Films with (001) faces and their surface energy, work function and mean nearest-neighbour distance

I calculated the surface energy, work function and mean nearest-neighbour distance of 9 films with (001) faces with PBE, running VASP 6.6.1, and set out the values in the table below.

| crystal | crystal structure | film | surface energy (J/m²) | work function (eV) | mean nearest-neighbour distance (Å) |
|---|---|---|---|---|---|
| Sr(001) | fcc | 12.0 Å | 0.35 | 2.47 | 4.235 |
| LuBi(001) | rock salt | 6.2 Å | 0.44 | 4.13 | 3.099 |
| LaAs(001) | rock salt | 15.5 Å | 0.56 | 3.71 | 3.051 |
| SrSi(001) | Cmcm | 12.1 Å | 0.59 | 2.85 | 2.831 |
| Mg(001) | fcc | 15.8 Å | 0.73 | 3.62 | 3.169 |
| SrIn2Pt(001) | Cmcm | 4.0 Å | 0.81 | 3.65 | 2.875 |
| Ru2Sb2TeS(001) | P2_1 | 12.0 Å | 1.41 | 4.05 | 2.466 |
| Rh(001) | fcc | 5.7 Å | 2.33 | 4.94 | 2.654 |
| ZrTi2N3(001) | Immm | 4.6 Å | 2.86 | 3.49 | 2.130 |

The surface energy ranges from 0.35 J/m² for Sr(001) to 2.86 J/m² for ZrTi2N3(001). By and large, mean nearest-neighbour distance and surface energy run against each other in this table. I note an exception in Mg(001) and LaAs(001). Although Mg(001) has a larger mean nearest-neighbour distance (3.169 Å) than LaAs(001) (3.051 Å), its surface energy of 0.73 J/m² is higher than the 0.56 J/m² found for LaAs(001). The mean surface energy is 0.58 J/m² for the 3 crystals that contain strontium and 1.39 J/m² for all the others.